**Computed band gaps of crystals that contain scandium**

For 14 crystals that contain scandium, the band gaps were obtained from revPBE calculations carried out in Quantum ESPRESSO 7.5, and the results are compiled below. Prior to these calculations, all structures were relaxed with PBEsol. The values of the mean atomic mass are derived from the composition alone and are not results of the calculations.

\begin{tabular}{lrrr}
\hline
crystal & structure & band gap (eV) & mean atomic mass (u) \\
\hline
Sc2V & P-6m2 & 0.00 & 46.95 \\
ScZrCo4 & F-43m & 0.00 & 61.99 \\
LaSc3N4 & I4/mmm & 0.00 & 41.23 \\
Sc2AlN3 & Immm & 0.55 & 26.49 \\
Sc3InN4 & I4/mmm & 0.63 & 38.21 \\
Sc3Al3In2N8 & Cm & 1.70 & 34.84 \\
Sc2Si3N4O3 & P-42\_1m & 2.52 & 23.18 \\
YScSi3N4O3 & Cmm2 & 2.63 & 26.85 \\
ScNbO4 & Pc & 2.78 & 33.64 \\
Sc2TaNbO8 & P1 & 2.85 & 40.98 \\
ScTaO4 & Pc & 3.11 & 48.32 \\
ScTaO4 & Cmc2\_1 & 3.58 & 48.32 \\
La2ScAlO6 & I4/m & 3.63 & 44.58 \\
Lu2YScO6 & R32 & 3.70 & 57.98 \\
\hline
\end{tabular}

Averaged over the 8 crystals that contain oxygen, the band gap amounts to 3.10 eV. The average over the rest of the table is 0.48 eV. For the crystals considered here, band gap and mean atomic mass vary largely independently of each other.

The band gaps calculated with revPBE are expected to be smaller than those found in experiment.